For 16 crystals that contain phosphorus, the table gives the Young's modulus and volume per atom that SevenNet-0 calculations in SevenNet 0.13.0 yield. We take the mean atomic mass from the chemical formula. No calculation is needed for it.

```
crystal       structure  mean atomic mass (u)  Young's modulus (GPa)  volume per atom (Å³)
TaPO4              Cmcm                  46.0                  156.7                11.271
Ta2V2Si4As3P       I4mm                  69.3                  112.0                15.154
Ta2Nb2WMoP6        Amm2                  84.4                  187.2                15.449
Nb4AsP3              C2                  67.4                  165.8                16.696
TaNbAs2P2            Cm                  80.9                  116.3                17.501
Nb4As3P              P1                  78.4                  136.0                17.563
Al4B4Sb2AsP5         P1                  39.0                   85.5                17.848
Y2Si3P4O3       P-42_1m                  36.2                   75.2                18.420
Al3InP4           P-43m                  40.0                   87.3                22.117
Al2AsP             P3m1                  40.0                   93.2                22.153
AlGaInP3             Cm                  50.7                   82.2                22.500
Al2GaIn2P5          R3m                  50.8                   77.6                22.954
AlGa3Sb2P2         Pmm2                  67.7                   54.7                24.823
Ga3In3As5P           P1                  79.9                   58.4                25.965
GaIn2As2P          Imm2                  80.0                   58.9                26.306
In4SbAsP2         P-42m                  89.7                   43.0                29.575
```

The lowest Young's modulus belongs to In4SbAsP2 (43.0 GPa), the highest Young's modulus to Ta2Nb2WMoP6 (187.2 GPa). As a rule, the Young's modulus is lower where the volume per atom is larger. The tendency does not hold for Ta2Nb2WMoP6 and TaPO4. Although Ta2Nb2WMoP6 has a larger volume per atom (15.449 Å³ against 11.271 Å³), its Young's modulus is higher than that of TaPO4 (187.2 GPa against 156.7 GPa). Another exception comes from Nb4AsP3 and Ta2V2Si4As3P. The volume per atom of Nb4AsP3 is larger (16.696 Å³ versus 15.154 Å³), yet Nb4AsP3 has a higher Young's modulus than Ta2V2Si4As3P, with 165.8 GPa compared with 112.0 GPa. Crystals that contain niobium, 4 in this table, reach a mean Young's modulus of 151.3 GPa, while the others average 82.1 GPa.